### Crystals of space group P3m1: maximum zone-centre phonon frequency without LO shift, elastic constant C13 and elastic constant C44

What follows is a table of maximum zone-centre phonon frequency without LO shift, elastic constant C13 and elastic constant C44 for 13 crystals of space group P3m1, computed with SevenNet-0 in SevenNet 0.13.0.

| crystal | max. phonon at Γ, no LO shift (cm⁻¹) | C13 (GPa) | C44 (GPa) |
|---|---|---|---|
| Fe8ReW3 | 445 | 178 | 54.63 |
| GaIn2Sb3 | 167 | 27 | 12.09 |
| ZnInNiSn | 236 | 61 | 22.56 |
| In3TlAs4 | 197 | 31 | 13.64 |
| TiCrC | 602 | 68 | 65.93 |
| ZrWC | 536 | 204 | 64.80 |
| Ti2NbAlC2 | 646 | 112 | 68.73 |
| CoNiMoSi6 | 456 | 154 | 43.95 |
| LuScO3 | 550 | 115 | 73.58 |
| In2CO | 568 | 73 | 35.74 |
| YScInN3 | 517 | 90 | 64.75 |
| Al4GaInN6 | 777 | 109 | 81.78 |
| Zn2Hg2SeS3 | 296 | 37 | 11.26 |

Of all entries, Al4GaInN6 shows the highest maximum zone-centre phonon frequency without LO shift, 777 cm⁻¹, and GaIn2Sb3 the lowest, 167 cm⁻¹. There is a tendency for maximum zone-centre phonon frequency without LO shift and elastic constant C44 to rise together: where the maximum zone-centre phonon frequency without LO shift is higher, the elastic constant C44 is usually higher too. Compare In2CO with YScInN3: In2CO has the higher maximum zone-centre phonon frequency without LO shift, 568 cm⁻¹ against 517 cm⁻¹, while its elastic constant C44 of 35.74 GPa is lower than the 64.75 GPa of YScInN3. The same thing happens with TiCrC and LuScO3. Although TiCrC has a higher maximum zone-centre phonon frequency without LO shift (602 cm⁻¹ vs. 550 cm⁻¹), its elastic constant C44 is lower, with 65.93 GPa for TiCrC against 73.58 GPa for LuScO3. The 4 crystals that contain carbon have a mean maximum zone-centre phonon frequency without LO shift of 588 cm⁻¹, the others one of 405 cm⁻¹.